# Calculated values of formation energy, elastic constant C11 and transverse speed of sound: crystals that contain hafnium

The following values of formation energy, elastic constant C11 and transverse speed of sound for 10 crystals that contain hafnium are calculated, not measured. The calculations used PBEsol as implemented in VASP.

| crystal | structure | formation energy (eV/atom) | C11 (GPa) | transverse speed of sound (km/s) |
|---|---|---|---|---|
| HfTi3B8 | P6/mmm | -1.10 | 657 | 6.4 |
| HfNb3B8 | P6/mmm | -0.87 | 620 | 5.3 |
| HfNbMo2N4 | P3m1 | -0.97 | 570 | 3.8 |
| HfNb2N3 | I4/mmm | -1.49 | 520 | 3.6 |
| HfTi2C3 | I4/mmm | -0.90 | 499 | 4.8 |
| HfRu | CsCl type | -0.79 | 406 | 2.7 |
| HfTaB2 | P4/mmm | -0.57 | 392 | 3.3 |
| HfO2 | I4_1/amd | -3.65 | 380 | 2.4 |
| BaHf2SnO6 | P4/mmm | -3.01 | 346 | 3.3 |
| HfAlCu2 | Heusler | -0.35 | 193 | 2.4 |

Where the transverse speed of sound is higher, the elastic constant C11 is usually higher too, although the relation is not strict. BaHf2SnO6 and HfRu run against this trend. The transverse speed of sound of BaHf2SnO6 is higher (3.3 km/s versus 2.7 km/s), while its elastic constant C11 is lower (346 GPa versus 406 GPa).